**Crystals that contain iron: minimum direct gaps**

This table holds calculated minimum direct gaps for 9 crystals that contain iron. The method was WC, run in FLEUR MaX-R8.1. The geometries come from an earlier relaxation with PBEsol. Mean atomic mass comes from the chemical formula alone. No calculation was needed for it.

```
crystal,minimum direct gap (eV),mean atomic mass (u)
TaAlFe2 (Heusler),0.3,80
FeSe2 (Pnnm),0.9,71
FeSi (P2_13),0.2,42
FeS2 (Pnnm),1.3,40
FeS2 (Pa-3),0.4,40
FeP2 (Pnnm),0.7,39
SrMgFeH6 (F-43m),1.5,19
MgZnFeH6 (F-43m),2.0,17
CaMgFeH6 (F-43m),1.6,14
```

The largest minimum direct gap belongs to MgZnFeH6, with 2.0 eV. The smallest minimum direct gap belongs to FeSi, with 0.2 eV. Here mean atomic mass and minimum direct gap mostly move in opposite directions. A higher mean atomic mass usually comes with a smaller minimum direct gap. FeSe2 and FeS2 (Pa-3) break the pattern. With 71 u against 40 u, FeSe2 has the higher mean atomic mass. Its minimum direct gap of 0.9 eV is larger than the 0.4 eV of FeS2 (Pa-3).